**Crystals of space group P6_3/mmc: density, volume per atom and formation energy**

For 17 crystals of space group P6_3/mmc we have calculated the density, volume per atom and formation energy with PBE, and the runs were done in VASP. The results are tabulated below.

| crystal | density (g/cm³) | volume per atom (Å³) | formation energy (eV/atom) |
|---|---|---|---|
| V2GaP | 5.7 | 14.80 | -0.411 |
| GaInTe3 | 5.7 | 33.24 | -0.099 |
| VWN2 | 11.5 | 9.45 | -0.711 |
| Hf3Al3C5 | 8.5 | 11.98 | -0.648 |
| HgTe | 7.2 | 37.82 | -0.021 |
| Y2In | 5.7 | 28.52 | -0.394 |
| PdSi2 | 5.9 | 15.32 | 0.128 |
| TiCr2 | 6.3 | 13.44 | -0.091 |
| CsCaBr3 | 3.4 | 40.02 | -2.062 |
| NaO | 1.9 | 16.76 | -0.490 |
| AlW4C3 | 13.5 | 12.27 | 0.140 |
| Pd2Pb | 12.0 | 19.38 | -0.118 |
| YRe2 | 13.6 | 18.71 | -0.216 |
| Nb3AlC2 | 6.8 | 13.50 | -0.629 |
| Be2GeC | 3.8 | 11.18 | 0.263 |
| Ti4AlN3 | 4.7 | 11.39 | -1.485 |
| LiTaS2 | 5.6 | 18.83 | -1.056 |

The volume per atom is largest for CsCaBr3 (40.02 Å³) and smallest for VWN2 (9.45 Å³). As far as this table goes, knowing the density of a crystal tells one little about its volume per atom. Dividing the mean atomic mass in u by the volume per atom in Å³ and multiplying by 1.6605 gives the density in g/cm³. With a density of 5.7 g/cm³, GaInTe3 is very near LiTaS2 at 5.6 g/cm³. The volume per atom is another matter: 33.24 Å³ against 18.83 Å³. Mean volume per atom: 12.23 Å³ for the 4 crystals that contain carbon, 21.36 Å³ for all the others.